# Minimum optical phonon frequency, Young's modulus and maximum zone-centre phonon frequency without LO shift computed for crystals that contain antimony

The table lists the minimum optical phonon frequency, Young's modulus and maximum zone-centre phonon frequency without LO shift of 10 crystals that contain antimony, calculated with PET-OMAD-S in UPET.

```
crystal,min. optical phonon at Γ (cm⁻¹),Young's modulus (GPa),"max. phonon at Γ, no LO shift (cm⁻¹)"
ZrZnSb2 (R3m),21.28,7.39,220
Al3In3Sb5P (Pm),28.05,57.40,385
Ga5InSbAs5 (P3m1),28.17,79.46,259
Al5Ga2Sb2As5 (R3m),31.52,83.26,366
Sb2As2Te5Se (Cm),32.10,47.70,179
Ga3In3Sb5As (Cm),33.20,58.66,231
AlIn3Sb3As (Pmm2),39.44,58.95,310
LiSnSb (Cmc2_1),43.71,38.24,244
Al6Sb2As3P (Cm),51.88,86.30,403
Al3GaSbAs3 (Cm),54.81,86.48,351
```

There is a tendency for the maximum zone-centre phonon frequency without LO shift to be higher when the Young's modulus is higher. Ga5InSbAs5 and Al3In3Sb5P run counter to this tendency. The Young's modulus of Ga5InSbAs5 (79.46 GPa) exceeds that of Al3In3Sb5P (57.40 GPa), whereas the maximum zone-centre phonon frequency without LO shift of Ga5InSbAs5 (259 cm⁻¹) is lower than that of Al3In3Sb5P (385 cm⁻¹). Averaged over the 7 crystals that contain arsenic, the Young's modulus is 71.54 GPa. For the rest it is 34.34 GPa.